Listed below are 6 point defects in crystals that contain nickel with their defect formation energy, maximum shift of a host atom and outward shift of the neighbours, as obtained from PET-OMat-S calculations in UPET.

```
crystal  crystal structure                                                                        defect  defect formation energy (eV)  max. shift of a host atom (Å)  mean outward shift of neighbours (Å)
ZrNi5                F-43m                                   Ni vacancy (16-fold site), cell of 23 atoms                         1.157                           0.02                                 0.014
CoNiSi4               R-3m                            Co-on-Si antisite (10-fold site), cell of 24 atoms                         0.919                           0.06                                -0.012
NiRuSi2             Pmn2_1                                           Ru-on-Ni antisite, cell of 32 atoms                         0.078                           0.08                                 0.015
Fe2Ni                 Immm                                           Fe-on-Ni antisite, cell of 27 atoms                         0.350                           0.02                                 0.013
NiSi2               I4/mcm  Ni-on-Si antisite, +0.8% biaxial strain in the (001) plane, cell of 24 atoms                         0.227                           0.16                                 0.096
NiMoP2            P6_3/mmc                                            Mo-on-P antisite, cell of 32 atoms                         3.347                           0.27                                 0.153
```

A relation between outward shift of the neighbours and defect formation energy cannot be made out from these values. Splitting the table into the 3 crystals that contain silicon and the rest gives a mean defect formation energy of 0.408 eV for the first group and 1.618 eV for the second. The defect formation energy is highest for the Mo-on-P antisite in NiMoP2 (3.347 eV) and lowest for the Ru-on-Ni antisite in NiRuSi2 (0.078 eV).

All defects are in the neutral charge state, and their energies are given for exchange of atoms with the pure elements.